The static permittivity, electronic permittivity and Young's modulus of 14 crystals that contain oxygen are given in the table. All of them were obtained from calculations with PBEsol in the unnamed code.

| crystal | structure | static relative permittivity | electronic relative permittivity | Young's modulus (GPa) |
|---|---|---|---|---|
| ZrSi3Ge2O12 | P1 | 6 | 2.868 | 43 |
| Ag2H6SeSO10 | P1 | 8 | 2.947 | 23 |
| SrCaO2 | P-3m1 | 15 | 3.990 | 133 |
| SrBiSbO6 | P312 | 11 | 4.030 | 106 |
| Mg2Zr3TiO10 | Cm | 22 | 4.258 | 161 |
| Sr2HfSiO6 | Fm-3m | 23 | 4.284 | 300 |
| Y3InO6 | Pc | 19 | 4.507 | 168 |
| MgSc2GeO6 | P2_1/c | 22 | 4.601 | 236 |
| ScInO3 | Cm | 19 | 4.762 | 117 |
| HfO2 | P2_1/c | 18 | 4.949 | 258 |
| CsKTl2O2 | P-1 | 11 | 5.154 | 27 |
| TaNbGa2O8 | P2 | 24 | 5.301 | 222 |
| Ba2TiPbO6 | Fm-3m | 50 | 6.095 | 215 |
| CuScO2 | R-3m | 14 | 6.119 | 128 |

The Young's modulus is highest for Sr2HfSiO6 (300 GPa) and lowest for Ag2H6SeSO10 (23 GPa). As a rough guide, the crystals whose static permittivity is higher are mostly also the ones whose Young's modulus is higher. The tendency does not hold for Mg2Zr3TiO10 and HfO2. Although Mg2Zr3TiO10 has a higher static permittivity (22 against 18), its Young's modulus (161 GPa) is lower than that of HfO2 (258 GPa). Calculations of this sort don't establish that each crystal can be made, and some of them exist only on paper.